For 10 crystals that contain germanium, the table gives the mean nearest-neighbour distance, density, density of states near the Fermi level and elastic constant C12 as PBEsol calculations in GPAW yield them.

| crystal | structure | mean nearest-neighbour distance (Å) | density (g/cm³) | DOS within 0.2 eV of the Fermi level (states/eV per atom) | C12 (GPa) |
|---|---|---|---|---|---|
| Fe3Ge | Cu3Au type | 2.54 | 8.57 | 0.8 | 186.9 |
| Cr3Ge2 | P-6m2 | 2.33 | 7.40 | 0.7 | 175.6 |
| Mn3Ge | Pm-3n | 2.31 | 8.76 | 1.4 | 177.3 |
| GeSnPb2 | P-4m2 | 2.79 | 7.29 | 0.2 | 21.0 |
| Ge7Sn | P-43m | 2.50 | 5.35 | 0.0 | 43.3 |
| Zr3Ti3SiGe2 | P-62m | 2.66 | 6.23 | 0.6 | 76.2 |
| ZrGe | rock salt | 2.70 | 6.88 | 0.3 | 34.9 |
| NiSiGe | half-Heusler | 2.40 | 6.22 | 0.3 | 117.8 |
| CoWSi2Ge2 | P4/mmm | 2.51 | 9.15 | 0.3 | 129.4 |
| TiTaGe2 | R-3m | 2.57 | 9.03 | 0.6 | 84.2 |

On the whole, the elastic constant C12 grows with the density of states near the Fermi level: where the density of states near the Fermi level is higher, the elastic constant C12 is mostly higher too. One exception involves Zr3Ti3SiGe2 and CoWSi2Ge2. Although Zr3Ti3SiGe2 has the higher density of states near the Fermi level, with 0.6 states/eV per atom against 0.3 states/eV per atom, its elastic constant C12 of 76.2 GPa is lower than that of CoWSi2Ge2, 129.4 GPa. At the top of the range in elastic constant C12 stands Fe3Ge with 186.9 GPa. At the bottom stands GeSnPb2 with 21.0 GPa.